# Calculated minimum optical phonon frequency, maximum zone-centre phonon frequency without LO shift and mean nearest-neighbour distance of crystals that contain tantalum

The table lists minimum optical phonon frequency, maximum zone-centre phonon frequency without LO shift and mean nearest-neighbour distance for 8 crystals that contain tantalum, calculated with PET-MAD-S 1.6 in UPET 0.3.1. Mean atomic mass is fixed by the formula, so it is not a result of these calculations.

| crystal | structure | min. optical phonon at Γ (cm⁻¹) | max. phonon at Γ, no LO shift (cm⁻¹) | mean atomic mass (u) | mean nearest-neighbour distance (Å) |
|---|---|---|---|---|---|
| ZrTa2 | I4/mmm | 121.96 | 142.65 | 151 | 2.8672 |
| TiTa2NbC4 | C2/m | 105.19 | 669.73 | 69 | 2.1972 |
| Ta2Al5Cu | P4/mmm | 72.23 | 364.64 | 70 | 2.6962 |
| TaSi4Ge4C | Cm | 55.90 | 705.76 | 60 | 2.2087 |
| TaNbN2 | Pmmn | 29.42 | 558.42 | 75 | 2.1913 |
| Ca2YTaF12 | C222 | -41.90 | 647.71 | 36 | 2.0887 |
| Ta5Ge3PbC3 | P3m1 | -53.04 | 662.36 | 114 | 2.2733 |
| HfTa2NbSi4 | Pmm2 | -101.71 | 403.68 | 93 | 2.6256 |

A higher mean atomic mass is mostly found in crystals whose mean nearest-neighbour distance is larger. Compare Ta2Al5Cu and Ta5Ge3PbC3: the mean nearest-neighbour distance is larger for Ta2Al5Cu (2.6962 Å, against 2.2733 Å), but the mean atomic mass is lower (70 u, against 114 u). TaSi4Ge4C is also an exception. Its mean nearest-neighbour distance is larger than that of TaNbN2 (2.2087 Å against 2.1913 Å), yet its mean atomic mass is lower (60 u against 75 u). ZrTa2 has the largest mean nearest-neighbour distance in the table, 2.8672 Å, and Ca2YTaF12 the smallest, 2.0887 Å.

Imaginary phonon frequencies appear in the table with a minus sign. Their presence means the structure cannot be stable in this form.